**A table of crystals of the CsCl type with their longitudinal speed of sound, Poisson's ratio, lattice parameter a and transverse speed of sound**

We list below the longitudinal speed of sound, Poisson's ratio, lattice parameter a and transverse speed of sound of 12 crystals of the CsCl type. None of these numbers is measured: all come from WC calculations run in SIESTA 5.4.2.

```
crystal  longitudinal speed of sound (km/s)  Poisson's ratio  a (Å)  transverse speed of sound (km/s)
CsBr                                    2.6           0.2434  4.222                             1.506
CaTl                                    2.9           0.2732  3.845                             1.633
LuAg                                    3.6           0.3202  3.496                             1.874
LiPd                                    4.1           0.3251  2.946                             2.111
YAg                                     4.2           0.3245  3.573                             2.131
TaNb                                    4.5           0.3846  3.285                             1.970
HfRu                                    5.1           0.2919  3.214                             2.746
ScRu                                    5.6           0.3341  3.175                             2.809
WMo                                     5.8           0.2974  3.152                             3.120
FeRh                                    5.8           0.3271  2.978                             2.946
VMn                                     7.6           0.2921  2.845                             4.143
FeSi                                    7.8           0.2890  2.742                             4.274
```

In most of the table, the transverse speed of sound falls as the lattice parameter a rises, so that a larger lattice parameter a tends to come with a lower transverse speed of sound. ScRu and LiPd go against this. Although ScRu has the larger lattice parameter a of the two (3.175 Å and 2.946 Å), its transverse speed of sound of 2.809 km/s is higher than the 2.111 km/s of LiPd. A further exception is found for YAg and TaNb. The lattice parameter a of YAg is larger (3.573 Å against 3.285 Å), but its transverse speed of sound of 2.131 km/s is higher than the 1.970 km/s of TaNb. Of all the crystals in the table, CsBr has the largest lattice parameter a, 4.222 Å, and FeSi the smallest, 2.742 Å.